**Crystals of three elements: mean nearest-neighbour distance and density**

The following table holds calculated values. It gives the mean nearest-neighbour distance and density for 13 crystals of three elements. The calculations used LDA in SIESTA.

| crystal | mean nearest-neighbour distance (Å) | density (g/cm³) |
|---|---|---|
| TaNb3P4 (C2) | 2.503 | 7.9 |
| ZrMoSe4 (P-6m2) | 2.607 | 6.4 |
| Sc2GaN3 (Cmc2_1) | 1.998 | 4.6 |
| ZnSiN2 (R3m) | 1.770 | 4.9 |
| FeIr2Sn (Heusler) | 2.678 | 15.7 |
| YGaN2 (P-4m2) | 2.055 | 5.4 |
| AgAu3Sb (P2/m) | 2.750 | 13.7 |
| AlGa5As6 (P3m1) | 2.443 | 5.1 |
| In2Pb3S6 (P3m1) | 2.645 | 5.8 |
| MgHfO3 (R-3) | 2.015 | 7.5 |
| ScAlO3 (R3c) | 1.895 | 4.2 |
| HfSiO4 (F-43m) | 1.668 | 3.3 |
| W4Se5S3 (P3m1) | 2.476 | 9.2 |

The density ranges from 3.3 g/cm³ for HfSiO4 to 15.7 g/cm³ for FeIr2Sn. Where the mean nearest-neighbour distance is larger, the density is usually higher too.

Compare In2Pb3S6 with W4Se5S3. The mean nearest-neighbour distance is larger for In2Pb3S6 (2.645 Å against 2.476 Å). The density is lower for In2Pb3S6 (5.8 g/cm³ against 9.2 g/cm³). This runs against the tendency. In mean nearest-neighbour distance, FeIr2Sn and In2Pb3S6 hardly differ (2.678 Å and 2.645 Å). In density they differ clearly (15.7 g/cm³ and 5.8 g/cm³).